## Calculated volume per atom and density of crystals that contain aluminium

Below are 11 crystals that contain aluminium with their volume per atom and density. The values come from calculations with vdW-DF-cx, run in SIESTA 5.4.2. Note on the mean atomic mass: it is taken from the formula. It was not calculated.

```
crystal,structure,volume per atom (Å³),mean atomic mass (u),density (g/cm³)
CaAl2,cubic Laves,21.1,31,2.5
LiAlGe,half-Heusler,18.3,36,3.2
Sc5Al2P7,C2/m,17.9,35,3.3
GaAlSb2,R3m,30.0,85,4.7
GaAlSb2,P-4m2,29.7,85,4.8
AlGa2InSb3As,Cm,29.5,90,5.1
AlGaIn2Sb4,P-4m2,32.5,102,5.2
AlIn2TlSb4,P-4m2,34.6,119,5.7
La2Al6CuAu,P4mm,20.1,70,5.8
Al3Ni2Cu3,C2/m,12.2,49,6.6
AlIn5Ni2,P2/m,19.7,90,7.6
```

The volume per atom ranges from 12.2 Å³ for Al3Ni2Cu3 to 34.6 Å³ for AlIn2TlSb4. Crystals with a larger volume per atom mostly have a higher mean atomic mass. CaAl2 is an exception. Its volume per atom is larger than that of Al3Ni2Cu3 (21.1 Å³ against 12.2 Å³). But its mean atomic mass is lower: 31 u against 49 u. Among the crystals, 5 contain antimony. On average, their volume per atom is 31.3 Å³. The remaining crystals average 18.2 Å³.